For 11 films with (001) faces, we collect here the density of states near the Fermi level and net spin moment per atom as obtained from PBE calculations carried out in VASP.

```
crystal         crystal structure                     film  DOS within 0.2 eV of the Fermi level (states/eV per atom)  net moment per atom (μB)
Fe5Ni7Ru2(001)                  –   9 Å, Ru at the surface                                                       1.27                     1.420
GdN(001)                        –  10 Å, Gd at the surface                                                       0.02                     3.500
Mn3AsP2(001)                    –   9 Å, As at the surface                                                       0.70                     0.941
NiO(001)                rock salt                   12.6 Å                                                       0.76                     0.810
Fe5Ru2(001)                     –  10 Å, Ru at the surface                                                       0.99                     1.837
Fe(001)                       bcc                   21.3 Å                                                       1.08                     2.364
MnCrAlSb(001)                P2_1                    9.9 Å                                                       0.78                     1.210
Mn2Fe5Ni7(001)                  –   9 Å, Mn at the surface                                                       1.03                     1.864
MnS(001)                rock salt                   15.3 Å                                                       0.52                     2.286
CoPd(001)                   Fd-3m                    7.5 Å                                                       1.31                     1.114
CrGeTe2(001)                 Pnnm                    4.1 Å                                                       0.26                     1.000
```

Of all entries, CoPd(001) shows the highest density of states near the Fermi level and GdN(001) the lowest. The net spin moment per atom does not follow the density of states near the Fermi level in any recognizable way across these crystals. For the 4 entries that contain iron, the mean density of states near the Fermi level comes to 1.09 states/eV per atom. The other entries average 0.62 states/eV per atom.